The table below lists the volume per atom, density and lattice parameter c of 7 crystals with the hcp structure. All values were calculated with PBE+SOC in VASP.

```
crystal  volume per atom (Å³)  density (g/cm³)   c (Å)
Na                     36.827            1.037  6.1635
Y                      32.804            4.500  5.6713
Ti                     17.339            4.584  4.6497
Lu                     28.976           10.027  5.4539
Tc                     14.313           11.358  4.3864
Ru                     13.668           12.279  4.2774
Re                     14.959           20.670  4.4792
```

Of all the crystals in the table, Na has the largest volume per atom, at 36.827 Å³, and Ru has the smallest volume per atom, at 13.668 Å³. The lattice parameter c and the volume per atom put these crystals in the same order. Every crystal keeps its place, whichever of the two we sort by.